# Band gap and density across a set of crystals that contain gallium

In the following table, 12 crystals that contain gallium are compared by their band gap and density. These values come from calculations with PBEsol in VASP. The mean atomic mass in the table is not a result of the calculations. It follows directly from the formula of each crystal.

```
crystal       structure  band gap (eV)  mean atomic mass (u)  density (g/cm³)
GaIn2Sb3           Cmcm          0.000                   111             5.96
GaHg2             P-62m          0.000                   157            11.88
Ga2SbAsN2          P3m1          0.000                    61             5.89
Al2Ga5Bi3As4        R3m          0.000                    95             5.96
Ga3TlS4            I422          0.239                    68             5.23
SrTiGaIr          F-43m          0.396                    99             9.38
ScAlGaN3           I4mm          0.701                    31             5.20
Ga3InN4            Amm2          0.776                    48             6.38
AlGa2In5P8           Pm          0.859                    62             4.39
GaBiTeO6           P312          2.175                    56             7.19
Al5GaN6              Pm          3.091                    24             3.76
Ga2PbO4              Cc          3.430                    59             6.47
```

When the crystals are compared, those with a larger band gap usually show a lower mean atomic mass, though there may be exceptions. An exception is SrTiGaIr: its band gap is larger than that of Ga2SbAsN2 (0.396 eV against 0.000 eV), yet its mean atomic mass is higher (99 u against 61 u).